## Lattice parameter c and density for crystals of space group P4_2/mmc that contain palladium

The lattice parameter c and density given below for 7 crystals of space group P4_2/mmc that contain palladium were obtained from PBEsol calculations performed with VASP. We note that the mean atomic mass follows from the composition and was not computed.

| crystal | c (Å) | mean atomic mass (u) | density (g/cm³) |
|---|---|---|---|
| PdSe | 6.385 | 93 | 7.2 |
| TlAuPd2 | 6.050 | 154 | 15.1 |
| InAuPd2 | 5.988 | 131 | 13.3 |
| GaAuPd2 | 5.712 | 120 | 13.2 |
| PdS | 6.089 | 69 | 6.3 |
| MgAuPd2 | 6.037 | 109 | 11.6 |
| PdO | 5.341 | 61 | 8.3 |

The mean atomic mass and the density are positively correlated in this set, in that a higher mean atomic mass usually goes together with a higher density. The trend does not hold for PdSe and PdO. The mean atomic mass is higher for PdSe (93 u) than for PdO (61 u), but the density of PdSe, 7.2 g/cm³, is lower than the 8.3 g/cm³ of PdO. Because density equals the mean atomic mass divided by the volume per atom, the larger volume per atom of PdSe (21.40 Å³, compared with 12.29 Å³ for PdO) makes it the less dense of the two, even though its atoms are heavier. A mean density of 13.3 g/cm³ is found for the 4 crystals that contain gold, and a mean of 7.3 g/cm³ for all others. The values PdO 8.3 g/cm³, PdS 6.3 g/cm³, PdSe 7.2 g/cm³ show that the density changes non-monotonically as the varying element descends its group. TlAuPd2 shows the highest density of all entries, 15.1 g/cm³. At the other end of the range lies PdS, with 6.3 g/cm³.